Crystals that contain nitrogen: volume per atom, bulk modulus and longitudinal speed of sound

Calculated values of volume per atom, bulk modulus and longitudinal speed of sound for 10 crystals that contain nitrogen follow. Method: SevenNet-l3i5. Program: SevenNet 0.13.0. The column of mean atomic mass comes from the chemical formula alone.

| crystal | mean atomic mass (u) | volume per atom (Å³) | bulk modulus (GPa) | longitudinal speed of sound (km/s) |
|---|---|---|---|---|
| Al4CN2O (I-42m) | 20 | 11.069 | 171.3 | 9.670 |
| Al2Mo4CN (P-3m1) | 58 | 13.268 | 178.0 | 5.922 |
| Sc2AlGaInN5 (C2/m) | 37 | 10.908 | 199.9 | 7.445 |
| Sc6AlN7 (C2/m) | 28 | 11.134 | 203.7 | 9.582 |
| TiWN (R3m) | 82 | 11.946 | 236.4 | 5.256 |
| ZrHfVN3 (Imm2) | 60 | 11.044 | 250.8 | 6.547 |
| Zr2VN3 (Immm) | 46 | 11.235 | 256.2 | 7.652 |
| Zr2MoN3 (Immm) | 53 | 11.762 | 256.9 | 7.091 |
| Hf3TiN4 (Pm-3m) | 80 | 11.247 | 272.2 | 6.099 |
| ZrHf6TiN8 (Cm) | 83 | 11.576 | 274.1 | 6.142 |

In most cases, the mean atomic mass is higher where the bulk modulus is higher. Zr2MoN3 has a higher bulk modulus than TiWN (256.9 GPa against 236.4 GPa). Its mean atomic mass is nevertheless lower: 53 u against 82 u. The same holds for Sc6AlN7 against Al2Mo4CN: bulk modulus 203.7 GPa against 178.0 GPa, hence higher for Sc6AlN7, while the mean atomic mass of Sc6AlN7 (28 u) is lower than the 58 u of Al2Mo4CN. The highest bulk modulus belongs to ZrHf6TiN8, at 274.1 GPa. The lowest bulk modulus belongs to Al4CN2O, at 171.3 GPa.